The table lists substitution energy, distance to the site's neighbours and change in volume per atom for 10 point defects in crystals that contain caesium, calculated with PET-OMat-S+D3(BJ) in UPET 0.3.1.

| crystal | crystal structure | defect | substitution energy (eV) | mean distance to neighbours (Å) | change in volume (%) |
|---|---|---|---|---|---|
| CsKGaAgF6 | F-43m | Rb-doped, cell of 40 atoms | 0.0 | 3.044 | -0.950 |
| CsRb3H4 | Pm-3m | Na-doped, cell of 32 atoms | 0.2 | 2.683 | -5.092 |
| Cs2AgSbCl6 | Fm-3m | Br-doped, cell of 30 atoms | 0.4 | 2.784 | 0.857 |
| Cs2PtF6 | Fm-3m | Cu-doped, cell of 36 atoms | 1.2 | 1.905 | -1.075 |
| CsAuTe | Pmma | Sb-doped, −2.4% biaxial strain in the (001) plane, cell of 24 atoms | 1.4 | 2.620 | -0.079 |
| CsKF2 | P4/mmm | Tl-doped, cell of 32 atoms | 1.8 | 2.779 | -1.822 |
| CsK3Br4 | Im-3m | S-doped, cell of 32 atoms | 2.8 | 3.425 | -0.501 |
| Cs2SiF6 | Fm-3m | Ge-doped, cell of 36 atoms | 3.5 | 1.839 | 0.979 |
| Cs2YAgCl6 | Fm-3m | Te-doped, cell of 30 atoms | 3.5 | 2.854 | 2.180 |
| CsMo3S3 | P6_3/m | Sb-doped, cell of 28 atoms | 3.5 | 2.816 | 2.417 |

Across these entries the change in volume per atom and the distance to the site's neighbours vary without a clear pattern between them. Averaged over the 3 crystals that contain potassium, the distance to the site's neighbours is 3.083 Å, against 2.500 Å for the remaining ones. The distance to the site's neighbours spans 1.839 Å (Ge-doped Cs2SiF6) to 3.425 Å (S-doped CsK3Br4). All defects are taken as neutral. Energies refer to exchange of atoms with the pure elements.